Using HSE06 as implemented in VASP, we obtain the minimum direct gap and electron affinity of 19 films with (110) faces, shown in the table. We use crystal structures that were previously relaxed with r2SCAN.

```
crystal       crystal structure    film  minimum direct gap (eV)  electron affinity (eV)
YPtSb(110)         half-Heusler   9.2 Å                      0.2                   3.500
TiRhAs(110)        half-Heusler  10.3 Å                      0.5                   3.794
ScNiSb(110)        half-Heusler  12.8 Å                      0.6                   3.483
HfNiGe(110)        half-Heusler  12.3 Å                      0.6                   3.809
InN(110)            zinc blende  14.1 Å                      0.9                   4.841
HgTe(110)           zinc blende  13.8 Å                      0.9                   4.374
Mg2Si(110)         antifluorite   9.0 Å                      1.1                   3.120
In2SbAs(110)              I-42d   6.7 Å                      1.1                   4.261
ScInN2(110)              P4/mmm   6.8 Å                      1.3                   3.579
InSb(110)           zinc blende   6.9 Å                      1.4                   4.199
SrCaPCl(110)             P4/mmm   9.1 Å                      1.6                   2.149
YN(110)               rock salt   6.9 Å                      1.7                   1.663
PbSe(110)             rock salt   8.8 Å                      1.8                   3.317
YScInN3(110)               I4mm   9.4 Å                      1.8                   2.439
InAgSe2(110)              I-42d  10.7 Å                      1.9                   4.385
AlSb(110)           zinc blende  13.1 Å                      1.9                   3.963
ScAlN2(110)              P4/mmm  10.7 Å                      2.5                   1.742
CuI(110)            zinc blende  10.5 Å                      2.9                   2.669
TiO2(110)                rutile   6.5 Å                      3.9                   4.562
```

We find no clear connection between the electron affinity and the minimum direct gap of these crystals. Of all crystals listed, InN(110) shows the largest electron affinity, at 4.841 eV, while YN(110) shows the smallest, at 1.663 eV. The mean electron affinity is 2.534 eV among the 3 crystals that contain yttrium and 3.640 eV among the others.